The table lists the band gap and density of 10 crystals that contain aluminium. All values were calculated with MS2 in VASP 6.6.1.

| crystal | band gap (eV) | density (g/cm³) |
|---|---|---|
| ScAl3N4 (P3m1) | 3.2 | 3.3 |
| AlInP2 (P3m1) | 1.8 | 3.7 |
| Al2InSb2As (P3m1) | 0.2 | 4.7 |
| AlGa5P2N4 (Cm) | 0.1 | 5.0 |
| MgAl (Imma) | 0.0 | 2.2 |
| MgAl (P4/mmm) | 0.0 | 2.3 |
| TiNbAlC (R3m) | 0.0 | 5.3 |
| AlMo2N3 (R32) | 0.0 | 7.6 |
| ScAl (CsCl type) | 0.0 | 3.2 |
| Al2Ni (antifluorite) | 0.0 | 4.2 |

The lowest density belongs to MgAl (Imma) (2.2 g/cm³). The highest belongs to AlMo2N3 (7.6 g/cm³). The band gap and the density show no clear relation in this table. Among these crystals, 3 contain nitrogen. Their mean density is 5.3 g/cm³. For the rest it is 3.7 g/cm³.